## Computed surface energy and mean nearest-neighbour distance for a set of films with (11-20) faces

Calculated values of surface energy and mean nearest-neighbour distance are reported here for 7 films with (11-20) faces. They were obtained with UPET at the PET-OMAD-S level.

| crystal | crystal structure | film | surface energy (J/m²) | mean nearest-neighbour distance (Å) |
|---|---|---|---|---|
| SnPbSe2(11-20) | R-3m | 8.7 Å | 0.305 | 2.79 |
| NbSiGeC(11-20) | P3m1 | 5.5 Å | 1.339 | 2.06 |
| InGaZnO4(11-20) | R3m | 8.3 Å | 1.127 | 1.95 |
| MgO(11-20) | wurtzite | 8.3 Å | 1.474 | 1.94 |
| SiGeC(11-20) | P3m1 | 10.0 Å | 0.849 | 1.93 |
| MoSiC2(11-20) | P6_3mc | 6.2 Å | 1.973 | 1.87 |
| GaAlN2(11-20) | P3m1 | 4.8 Å | 2.148 | 1.84 |

The mean nearest-neighbour distance ranges from 1.84 Å for GaAlN2(11-20) to 2.79 Å for SnPbSe2(11-20). On the whole, the mean nearest-neighbour distance tends to be smaller where the surface energy is higher. The trend does not hold for NbSiGeC(11-20) and SiGeC(11-20). The surface energy is higher for NbSiGeC(11-20) (1.339 J/m²) than for SiGeC(11-20) (0.849 J/m²), but the mean nearest-neighbour distance of NbSiGeC(11-20), 2.06 Å, is larger than the 1.93 Å of SiGeC(11-20).